**Crystals that contain carbon: elastic constant C44 and formation energy from calculation**

The table below lists the elastic constant C44 and formation energy of 9 crystals that contain carbon, all calculated with PET-MAD-S 1.6 in UPET.

```
crystal,C44 (GPa),formation energy (eV/atom)
Si3Sn4C (P3m1),23.55,0.6635
Si2Ge2PbC (P3m1),39.03,0.3517
Al2W4CN (P-3m1),126.79,-0.0448
TaVC2 (P-6),119.64,-0.1515
HfWC (P3m1),85.34,-0.4866
TaNbC (P31m),118.87,-0.6587
Hf2TiC2N (P3m1),185.62,-1.4161
Hf2VCN2 (P3m1),176.13,-1.4836
Ti6CN5 (P-3m1),188.35,-1.8510
```

Of all the crystals listed, Si3Sn4C has the highest formation energy (0.6635 eV/atom) and Ti6CN5 the lowest formation energy (-1.8510 eV/atom). Where the formation energy is higher, the elastic constant C44 is usually lower. Al2W4CN and HfWC do not fit the pattern. The formation energy of Al2W4CN, -0.0448 eV/atom, is higher than that of HfWC, -0.4866 eV/atom, but its elastic constant C44 is higher: 126.79 GPa versus 85.34 GPa. Those that contain nitrogen, 4 in all, reach a mean formation energy of -1.1989 eV/atom, while the remaining crystals average -0.0563 eV/atom.